This table lists 8 crystals of space group P-3m1 that contain oxygen with their volume per atom, density and band gap. All values were calculated with PBEsol in Quantum ESPRESSO.

```
crystal    volume per atom (Å³)  density (g/cm³)  band gap (eV)
Na2MnO2                    14.2             3.10           0.00
Mg3SeO2                    12.7             4.00           0.00
Y3ScO6                     14.4             4.71           3.31
MgCu2SiO4                  10.6             4.78           0.00
MgZn2O3                     9.6             5.86           1.90
Zr2NbO6                    10.6             6.47           0.00
Hf4Al2CO                   15.7            10.50           0.00
CuAuO2                     11.1            10.97           0.00
```

The largest volume per atom in the table belongs to Hf4Al2CO, at 15.7 Å³, and the smallest to MgZn2O3, at 9.6 Å³. Knowing the density of a crystal here says little about its volume per atom. All densities here follow from the mean atomic mass divided by the volume per atom. Taking the mass in u and the volume in Å³, the factor 1.6605 converts the result to g/cm³. Y3ScO6 and MgCu2SiO4 have nearly the same density (4.71 g/cm³ and 4.78 g/cm³) but clearly different volume per atom: 14.4 Å³ against 10.6 Å³.

Measured band gaps are usually larger than those calculated with PBEsol.